Substitution energy and change in volume per atom for a set of point defects in crystals that contain barium

Calculations with UPET 0.3.1 at the PET-OMat-S level have now been completed for 17 point defects in crystals that contain barium, and the table gives their substitution energy and change in volume per atom.

| crystal | crystal structure | defect | substitution energy (eV) | change in volume (%) |
|---|---|---|---|---|
| BaH2 | Pnma | Ca-doped, cell of 24 atoms | 0.16 | -4.60 |
| BaSrPt2As2 | P-3m1 | Lu-doped, cell of 24 atoms | 0.33 | -3.59 |
| BaIn2O4 | P2_1/m | Si-doped, cell of 28 atoms | -0.73 | -2.56 |
| BaF2 | fluorite | Sr-doped, cell of 24 atoms | -0.04 | -2.33 |
| Ba2Nb5O9 | P4/mmm | Ca-doped, cell of 32 atoms | 0.64 | -1.10 |
| Ba2ZrHfO6 | P4/mmm | Ca-doped, cell of 30 atoms | 0.56 | -0.87 |
| BaBiO3 | R-3 | Pb-doped, cell of 30 atoms | 0.66 | -0.84 |
| Ba2ZnTeO6 | Fm-3m | K-doped, cell of 30 atoms | 4.17 | -0.45 |
| Ba2TiSnO6 | Fm-3m | Ta-doped, cell of 40 atoms | -4.54 | -0.39 |
| BaSnO3 | cubic perovskite | Tl-doped, cell of 40 atoms | 5.92 | -0.39 |
| BaAlGe | P-6m2 | Ga-doped, +2.25% biaxial strain in the (0001) plane, cell of 24 atoms | -0.18 | -0.24 |
| BaZrO3 | cubic perovskite | Rb-doped, cell of 40 atoms | 3.62 | -0.07 |
| BaTiO3 | P4mm | Lu-doped, cell of 40 atoms | -0.78 | 0.02 |
| Ba2ZrRuO6 | P4/mmm | Cs-doped, cell of 40 atoms | 3.55 | 0.27 |
| BaS | rock salt | P-doped, cell of 32 atoms | 2.94 | 0.76 |
| BaMgF4 | Cmc2_1 | Zn-doped, cell of 24 atoms | 3.61 | 0.80 |
| Ba2NaCu2AgO4 | P-1 | Zn-doped, cell of 30 atoms | -0.05 | 1.88 |

No clear connection between change in volume per atom and substitution energy appears in these results. Among these crystals, Zn-doped Ba2NaCu2AgO4 has the largest change in volume per atom (1.88 %) and Ca-doped BaH2 the smallest (-4.60 %). Each defect is neutral, and its energy is for atoms exchanged with the pure elements.